The table lists 8 point defects in crystals that contain copper with their change in volume per atom, density of states near the Fermi level and distance to the site's neighbours. We calculate all values with PBEsol in VASP 6.6.1.

| crystal | crystal structure | defect | change in volume (%) | DOS within 0.4 eV of the Fermi level (states/eV per atom) | mean distance to neighbours (Å) |
|---|---|---|---|---|---|
| AlCoCu | P3m1 | 11.1% Pt | 1.2 | 0.838 | 2.623 |
| Cu2NF | P-4m2 | 25% C | -0.9 | 0.312 | 1.868 |
| AlCu | P-1 | 6.67% Ag | 1.7 | 0.197 | 2.607 |
| CuAg | P4/nmm | 25% Cd | 7.4 | 0.277 | 2.760 |
| La2Al7Cu | P4mm | 25% Ba | 2.1 | 0.323 | 3.456 |
| Al3Cu | P-3m1 | Cd-doped, cell of 36 atoms | 1.1 | 0.330 | 2.824 |
| ZrCu5 | F-43m | Sc-doped, cell of 24 atoms | -0.1 | 0.474 | 2.851 |
| YCuAs2 | P4/nmm | Si-doped, cell of 32 atoms | -0.2 | 0.213 | 2.841 |

The change in volume per atom ranges from -0.9 % for Cu2NF with 25% C to 7.4 % for CuAg with 25% Cd. The distance to the site's neighbours neither rises nor falls in any clear way with the change in volume per atom here.